We calculate the band gaps of 6 crystals of space group Pbcn with PBEsol in SIESTA 5.4.2, and the table below gives the results. The crystal structures come from an earlier relaxation with PBE. We add the mean atomic mass from the formula. It is not a result of the calculations.

| crystal | mean atomic mass (u) | band gap (eV) |
|---|---|---|
| Mn2N | 41 | 0.00 |
| Mo2C | 68 | 0.00 |
| Fe2N | 42 | 0.00 |
| In2O3 | 56 | 0.60 |
| Ga2O3 | 37 | 1.98 |
| Al2O3 | 20 | 5.24 |

Going down the group in the series Al2O3 5.24 eV, Ga2O3 1.98 eV, In2O3 0.60 eV, the band gap decreases at every step. Crystals with a higher mean atomic mass mostly have a smaller band gap.

The tendency does not hold for In2O3 and Mn2N. Although In2O3 has the higher mean atomic mass of the two, 56 u against 41 u, its band gap of 0.60 eV is larger than the 0.00 eV of Mn2N. We split the table into the 3 crystals that contain oxygen and the others. The mean band gap is 2.61 eV for the first group and 0.00 eV for the second.